## Computed volume per atom, band gap and density for selected crystals that contain oxygen

The values in the table were not taken from experiment but calculated with r2SCAN in the unnamed code: they gave the volume per atom, band gap and density of 9 crystals that contain oxygen. Only the mean atomic mass was independent of the calculations, being fixed by the formula of each crystal.

| crystal | volume per atom (Å³) | band gap (eV) | density (g/cm³) | mean atomic mass (u) |
|---|---|---|---|---|
| BaSrTa2O6 (P4/mmm) | 13.40 | 0.0 | 8.5 | 68.3 |
| La2ScTiO6 (I4/m) | 12.71 | 0.0 | 6.1 | 46.7 |
| Ba2TaBiO6 (P4/mmm) | 15.84 | 0.0 | 8.0 | 76.1 |
| BaPdO3 (P6_3/mmc) | 14.81 | 1.8 | 6.5 | 58.3 |
| La2MnZnO6 (R-3) | 11.78 | 2.4 | 7.0 | 49.4 |
| ZrHf2TiO8 (Pmm2) | 10.84 | 2.7 | 8.0 | 52.0 |
| YSc3O6 (Pmn2_1) | 11.06 | 3.1 | 4.8 | 32.0 |
| LaScAlGaO6 (R3) | 10.85 | 5.1 | 5.8 | 37.7 |
| SiO2 (rutile) | 7.79 | 6.5 | 4.3 | 20.0 |

Crystals with a larger band gap mostly had a smaller volume per atom, though the tendency was not strict. Comparing BaPdO3 with La2ScTiO6 gave a counterexample. The band gap of BaPdO3, 1.8 eV, was larger than that of La2ScTiO6, 0.0 eV, whereas its volume per atom, 14.81 Å³, was larger than the 12.71 Å³ found for La2ScTiO6. In this set, the volume per atom ranged from 7.79 Å³ for SiO2 to 15.84 Å³ for Ba2TaBiO6. Taking only the 3 crystals that contain barium, we obtained a mean volume per atom of 14.68 Å³, compared with 10.84 Å³ for all others.